Results for crystals that contain antimony: density, formation energy and transverse speed of sound

The table lists the density, formation energy and transverse speed of sound of 8 crystals that contain antimony, calculated with PBEsol in GPAW.

```
crystal                density (g/cm³)  formation energy (eV/atom)  transverse speed of sound (km/s)
Li6SbAs (P4/mmm)                  3.14                     -0.6589                             3.110
Al4SbAs3 (P3m1)                   3.86                     -0.3232                             2.995
TaFeSb (half-Heusler)            11.66                     -0.3667                             2.888
AlInSbP (R3m)                     4.52                     -0.2012                             2.581
Ga3SbAs2 (I-4m2)                  5.36                     -0.2247                             2.568
Al3Sb2As (Cmcm)                   5.18                     -0.0775                             2.096
In4Sb3P (P-43m)                   5.58                     -0.0889                             2.016
CrPtSb2 (P-3m1)                  10.14                     -0.1512                             1.950
```

Crystals with a higher formation energy mostly have a lower transverse speed of sound. Al3Sb2As departs from the tendency relative to CrPtSb2: a higher formation energy (-0.0775 eV/atom against -0.1512 eV/atom) with a higher transverse speed of sound (2.096 km/s against 1.950 km/s). Li6SbAs has the highest transverse speed of sound in the table, 3.110 km/s, and CrPtSb2 the lowest, 1.950 km/s.